Calculated values of band gap and lattice parameter b for crystals of space group Fmm2 that contain tin

The following table reports calculated band gap and lattice parameter b for 9 crystals of space group Fmm2 that contain tin, obtained with PBE in the unnamed plane-wave code. The mean atomic mass is included for reference and is fixed by the formula, independent of the calculations.

| crystal | band gap (eV) | mean atomic mass (u) | b (Å) |
|---|---|---|---|
| Cs2SnI3Br3 | 0.579 | 111.7 | 11.7124 |
| CuAg11Sn4 | 0.000 | 107.8 | 11.9954 |
| Cs2SnI3Br2Cl | 0.669 | 106.7 | 11.7085 |
| Cs2SnI3Cl3 | 0.847 | 96.8 | 11.5281 |
| SiGe4Sn3 | 0.000 | 84.3 | 8.5701 |
| Rb2SnBr3Cl3 | 1.683 | 70.6 | 10.7597 |
| Si4GeSn3 | 0.000 | 67.6 | 8.4251 |
| Si3Ge4Sn | 0.000 | 61.7 | 8.1504 |
| Si4Ge3Sn | 0.294 | 56.1 | 8.0920 |

- The lattice parameter b and the mean atomic mass are positively correlated: where the lattice parameter b is larger, the mean atomic mass is usually higher too.
- This trend is not without exceptions. CuAg11Sn4 has a larger lattice parameter b than Cs2SnI3Br3 (11.9954 Å against 11.7124 Å), yet its mean atomic mass is lower (107.8 u against 111.7 u).
- The largest lattice parameter b in the table belongs to CuAg11Sn4 (11.9954 Å) and the smallest lattice parameter b to Si4Ge3Sn (8.0920 Å).